Here are the calculated formation energy, density and density of states near the Fermi level of 9 crystals that contain indium. Method: PBEsol, run in the unnamed plane-wave code. The mean atomic mass is not a calculated result. It follows from the formula.

```
crystal   structure  formation energy (eV/atom)  density (g/cm³)  DOS within 0.2 eV of the Fermi level (states/eV per atom)  mean atomic mass (u)
InAu3        I4/mmm                       -0.13           16.369                                                      0.305                   176
In2Au3Sn       C2/m                       -0.10           12.486                                                      0.287                   157
In3AgAu          C2                       -0.07            9.751                                                      0.399                   130
In4Te3         R-3m                       -0.25            6.770                                                      0.481                   120
InAg4         P-6m2                        0.03           10.132                                                      0.249                   109
In3Sb2P        P3m1                       -0.07            5.452                                                      0.055                   103
In2AuP3        P3m1                        0.01            6.086                                                      0.494                    87
LiIn2Ge     Heusler                       -0.04            6.002                                                      0.531                    77
In2NiH4      I4/mmm                        0.13            6.234                                                      0.174                    42
```

Across the table, the density of states near the Fermi level ranges from 0.055 states/eV per atom for In3Sb2P to 0.531 states/eV per atom for LiIn2Ge. The density of states near the Fermi level and the formation energy show no clear relation in this table.